This table covers 12 point defects in crystals that contain phosphorus. For each one it gives the gap between filled and empty levels, maximum atomic spin moment and distance to the site's neighbours. We calculated these with r2SCAN, using the unnamed code.

| crystal | crystal structure | defect | gap between filled and empty levels (eV) | max. spin moment of an atom (μB) | mean distance to neighbours (Å) |
|---|---|---|---|---|---|
| Mg2PN3 | Cmc2_1 | 12.5% Sb | 0.917 | 0.2 | 2.455 |
| AuPO4 | C2/c | Ge-doped, cell of 36 atoms | 0.667 | 0.6 | 1.794 |
| SrRuP2O8 | C2/m | 3.12% N | 0.498 | 1.2 | 1.667 |
| Cu2WP2Cl2 | – | Nb-doped, sheet, cell of 28 atoms | 0.492 | 0.2 | 2.341 |
| BaSnP2O8 | C2/m | 12.5% Si | 0.468 | 0.5 | 1.620 |
| ZrTiP2Cl2 | – | Bi-doped, sheet, cell of 36 atoms | 0.306 | 0.1 | 2.946 |
| FePS | P2_1/c | 12.5% Si | 0.277 | 1.1 | 2.304 |
| AlGaPN | Pmn2_1 | 12.5% Mn | 0.270 | 3.4 | 2.003 |
| CdGeP2 | I-42d | Ta-doped, cell of 32 atoms | 0.195 | 0.4 | 2.395 |
| RuP2 | Pnnm | 25% Co | 0.126 | 0.7 | 2.307 |
| Mg2InPN4 | Pmn2_1 | Hg-doped, cell of 64 atoms | 0.077 | 0.3 | 2.318 |
| GaP | wurtzite | 4.17% Se | 0.000 | 0.2 | 2.586 |

- In most cases, a larger maximum atomic spin moment goes with a smaller distance to the site's neighbours. There may be exceptions.
- Compare FePS with 12.5% Si with BaSnP2O8 with 12.5% Si. The maximum atomic spin moment is larger for FePS with 12.5% Si (1.1 μB) than for BaSnP2O8 with 12.5% Si (0.5 μB). But the distance to the site's neighbours of FePS with 12.5% Si (2.304 Å) is larger than that of BaSnP2O8 with 12.5% Si (1.620 Å).
- The largest maximum atomic spin moment belongs to AlGaPN with 12.5% Mn, with 3.4 μB. The smallest maximum atomic spin moment belongs to Bi-doped ZrTiP2Cl2, with 0.1 μB.